### The longitudinal speed of sound, mean nearest-neighbour distance and bulk modulus of crystals of two elements

The values in the table below are the longitudinal speed of sound, mean nearest-neighbour distance and bulk modulus of 9 crystals of two elements, calculated with SevenNet-0 using SevenNet.

| crystal | structure | longitudinal speed of sound (km/s) | mean nearest-neighbour distance (Å) | bulk modulus (GPa) |
|---|---|---|---|---|
| HfN | zinc blende | 4.6 | 2.1256 | 183 |
| PdPt3 | Cu3Au type | 3.9 | 2.8069 | 213 |
| As3N5 | Imm2 | 5.3 | 1.8498 | 69 |
| ThPt3 | Cu3Au type | 3.6 | 2.9990 | 176 |
| Co3Rh | Cmc2_1 | 5.0 | 2.4966 | 169 |
| GaAs | NiAs type | 3.4 | 2.7066 | 64 |
| SnS | rock salt | 3.9 | 2.9249 | 53 |
| Fe4Ni | Fmmm | 4.1 | 2.4397 | 70 |
| TiMo | Cmmm | 5.5 | 2.6794 | 176 |

PdPt3 comes out with the highest bulk modulus in the table (213 GPa), and SnS with the lowest bulk modulus (53 GPa). The bulk modulus and the longitudinal speed of sound do not seem to be connected in any obvious way here.